## Crystals that contain gallium and their calculated band gaps

The following table presents calculated values of the band gaps for 9 crystals that contain gallium. The calculations were performed in PySCF with LDA. Structural relaxation had been carried out beforehand with PBE+D3(BJ), and the resulting structures were used without further change. Unlike the other columns, the mean atomic mass is not calculated but is determined by the formula alone.

| crystal | structure | mean atomic mass (u) | band gap (eV) |
|---|---|---|---|
| GaTlTeSe | P6_3mc | 120.17 | 0.00 |
| Ga4Te2SeS | P3m1 | 80.64 | 0.34 |
| Ga8Te2Se5S | P3m1 | 77.49 | 0.22 |
| AlGa3Te2SeS | P3m1 | 75.30 | 0.45 |
| Al2Ga2Te2SeS | P3m1 | 69.96 | 0.55 |
| Ga4TeSeS2 | P3m1 | 68.70 | 0.19 |
| Ga2SeS | P-6m2 | 62.62 | 0.74 |
| GaS | NiAs type | 50.89 | 0.00 |
| LiGaSeS | P3m1 | 46.92 | 0.00 |

A similar mean atomic mass, 69.96 u for Al2Ga2Te2SeS and 68.70 u for Ga4TeSeS2, does not imply a similar band gap: the values are 0.55 eV and 0.19 eV. For the crystals considered here, the mean atomic mass and the band gap vary largely independently of each other.